The table below lists the gap between filled and empty levels and maximum atomic spin moment of 12 lithium interstitials. All values were calculated with HSE06 in VASP 6.6.1. For the geometry, structures that had previously been relaxed with PBE were used.

```
crystal      crystal structure                                                                       defect  gap between filled and empty levels (eV)  max. spin moment of an atom (μB)
MgTe                  wurtzite                                            Li interstitial, cell of 37 atoms                                      0.00                             0.042
Si4SnC5                    R3m                                            Li interstitial, cell of 31 atoms                                      0.00                             0.022
Zr3HfO8                   Amm2                                            Li interstitial, cell of 25 atoms                                      0.48                             0.136
Li2CuO2                   Immm                                            Li interstitial, cell of 26 atoms                                      0.00                             0.611
ZrTi3O8                     P1                                            Li interstitial, cell of 25 atoms                                      0.53                             0.718
LiI                   wurtzite  Li interstitial, −1.2% biaxial strain in the (0001) plane, cell of 37 atoms                                      1.43                             0.085
Ga2CoO4                 spinel                                            Li interstitial, cell of 29 atoms                                      1.16                             2.689
Si3GeO8                     C2                                            Li interstitial, cell of 25 atoms                                      1.52                             0.290
ZrHf3O8                  I-42m                                            Li interstitial, cell of 25 atoms                                      1.38                             0.702
Ba4Ti2PtO10               Cmce                                            Li interstitial, cell of 35 atoms                                      2.10                             0.575
LiMnO2                    Pmmn                                            Li interstitial, cell of 33 atoms                                      0.00                             4.151
La2O3                    P-3m1    Li interstitial, +1% biaxial strain in the (0001) plane, cell of 31 atoms                                      0.18                             0.099
```

Sorting the crystals by maximum atomic spin moment did not bring them into any recognisable order of gap between filled and empty levels.